# Crystals that contain lead compared by density and volume per atom

We ran r2SCAN+SOC calculations in VASP for 9 crystals that contain lead, and the table gives their density and volume per atom. The column for mean atomic mass is taken from the formula, not from the calculations.

```
crystal	structure	mean atomic mass (u)	density (g/cm³)	volume per atom (Å³)
Mg2Pb	antifluorite	85	5.368	26.376
PbS	zinc blende	120	5.542	35.844
Sn3PbS4	Pm-3m	86	5.774	24.861
Sn3PbSeS3	P4/mmm	92	5.992	25.580
Sn3PbSe2S2	P4/mmm	98	6.203	26.279
Sn3PbSe4	Pm-3m	110	6.621	27.564
GePb	zinc blende	140	7.210	32.226
PbSe	rock salt	143	8.146	29.167
PbTe	CsCl type	167	8.815	31.533
```

PbTe tops the table in density with 8.815 g/cm³, while Mg2Pb comes last with 5.368 g/cm³. There is a tendency for the mean atomic mass to be higher in crystals whose density is higher.

Sn3PbSeS3 and PbS go against this. The density is 5.992 g/cm³ for Sn3PbSeS3 and 5.542 g/cm³ for PbS, while the mean atomic mass is 92 u for Sn3PbSeS3 and 120 u for PbS, so Sn3PbSeS3 has the lower mean atomic mass despite its higher density. PbS is less dense than Sn3PbSeS3 even though its atoms are heavier. The reason is that they take up more room, 35.844 Å³ per atom against 25.580 Å³. The 4 crystals that contain sulfur have a mean density of 5.878 g/cm³. The others average 7.232 g/cm³.